The table covers 16 crystals of space group Pm. Their band gaps were obtained from calculations with G0W0@PBEsol in VASP. Structure relaxation was done separately, with r2SCAN, before these calculations. The column for mean atomic mass is derived from the formula alone.

```
crystal      band gap (eV)  mean atomic mass (u)
Al3InO6              3.742                    29
NaAgH2S2             2.943                    33
Al3GaP4              2.352                    34
Al4AsP3              2.461                    34
Sc3InO6              4.171                    35
MgZn2CdO4            1.717                    41
Y3AlN4               2.479                    44
NaAuH2S2             2.115                    48
AlIn3N4              0.942                    53
AlGaIn2P4            1.827                    56
AlGa2As2P            1.812                    58
AlGa2In3P6           1.749                    58
GaIn3P4              1.200                    67
Al3GaSb2As2          0.956                    68
AlGa2SbAs2           0.881                    73
In4AsP3              0.785                    78
```

- Crystals with a larger band gap tend to have a lower mean atomic mass.
- AlGaIn2P4 has a larger band gap than MgZn2CdO4, 1.827 eV against 1.717 eV, but a higher mean atomic mass, 56 u against 41 u. This runs against the trend.
- A further exception: AlGa2As2P has the larger band gap (1.812 eV against 0.942 eV for AlIn3N4), yet its mean atomic mass is higher (58 u against 53 u).